# Calculated distance to the site's neighbours and change in volume per atom for point defects in crystals that contain copper

This table records the distance to the site's neighbours and change in volume per atom obtained for 9 point defects in crystals that contain copper. All values were calculated with PBEsol in VASP.

| crystal | crystal structure | defect | mean distance to neighbours (Å) | change in volume (%) |
|---|---|---|---|---|
| InCu7O4 | C2/m | 8.33% N | 1.8176 | -1.63 |
| ZnCu2GeSe4 | I-42m | Mg-doped, cell of 32 atoms | 2.5463 | 2.56 |
| Al3Cu2Ru | Pmma | Pb-doped, cell of 24 atoms | 2.8445 | 3.64 |
| Cu2ZnSnS4 | I-42m | Ca-doped, cell of 32 atoms | 2.6250 | 2.93 |
| InCuO2 | P6_3/mmc | Pd-doped, cell of 32 atoms | 1.9857 | 0.36 |
| BaCu2Se2 | I4/mmm | S-doped, cell of 25 atoms | 2.3484 | -1.05 |
| CuBiSeO | P4/nmm | As-doped, cell of 32 atoms | 2.4298 | 0.39 |
| Ga2Cu2SeS3 | C2 | 25% Pd | 2.3776 | 1.60 |
| HfZnCu2S4 | I-4 | Ag-doped, cell of 32 atoms | 2.4748 | 1.67 |

A larger distance to the site's neighbours generally went together with a larger change in volume per atom. Against this tendency, the change in volume per atom of S-doped BaCu2Se2 (-1.05 %) was smaller than that of Pd-doped InCuO2 (0.36 %), even though its distance to the site's neighbours was larger (2.3484 Å against 1.9857 Å).

Although S-doped BaCu2Se2 and Ga2Cu2SeS3 with 25% Pd were nearly matched in distance to the site's neighbours (2.3484 Å against 2.3776 Å), the change in volume per atom came out at -1.05 % for S-doped BaCu2Se2 and 1.60 % for Ga2Cu2SeS3 with 25% Pd. Of the entries, 3 contain oxygen. Their mean change in volume per atom was -0.29 %, compared with 1.89 % for the others.